# Results for crystals that contain iridium: Young's modulus, mean nearest-neighbour distance and Poisson's ratio

The table lists the Young's modulus, mean nearest-neighbour distance and Poisson's ratio of 9 crystals that contain iridium, which we calculate with PET-MAD-S 1.6 in UPET. Unlike the other columns, the mean atomic mass follows directly from the formula.

| crystal | structure | mean atomic mass (u) | Young's modulus (GPa) | mean nearest-neighbour distance (Å) | Poisson's ratio |
|---|---|---|---|---|---|
| Cu2Ir | CdI2 type | 106.44 | 223.9 | 2.5525 | 0.2971 |
| InIrAs | half-Heusler | 127.32 | 44.4 | 2.6743 | 0.4420 |
| Pt3IrSi4 | Pm | 111.22 | 204.3 | 2.4156 | 0.2966 |
| PtIrSi2 | Pmn2_1 | 110.87 | 256.9 | 2.4014 | 0.2615 |
| RhIrMo6 | P-4m2 | 108.85 | 222.4 | 2.5475 | 0.3204 |
| IrWO5 | Amm2 | 65.15 | 229.3 | 1.8805 | 0.3171 |
| PtRhIr2 | P4mm | 170.61 | 366.6 | 2.6994 | 0.2637 |
| ScTiIr4 | F-43m | 143.62 | 248.5 | 2.7264 | 0.3292 |
| Ti2Al2RhIrRu2 | I4mm | 80.87 | 274.6 | 2.6099 | 0.2590 |

The Young's modulus is highest for PtRhIr2, at 366.6 GPa, and lowest for InIrAs, at 44.4 GPa. In most cases, a higher Young's modulus goes with a lower Poisson's ratio. The tendency does not hold for ScTiIr4 and Pt3IrSi4. Although ScTiIr4 has the higher Young's modulus of the two, 248.5 GPa against 204.3 GPa, its Poisson's ratio of 0.3292 is higher than the 0.2966 of Pt3IrSi4. Among the crystals that contain rhodium, 3 in all, the mean Young's modulus is 287.9 GPa. For the rest it is 201.2 GPa.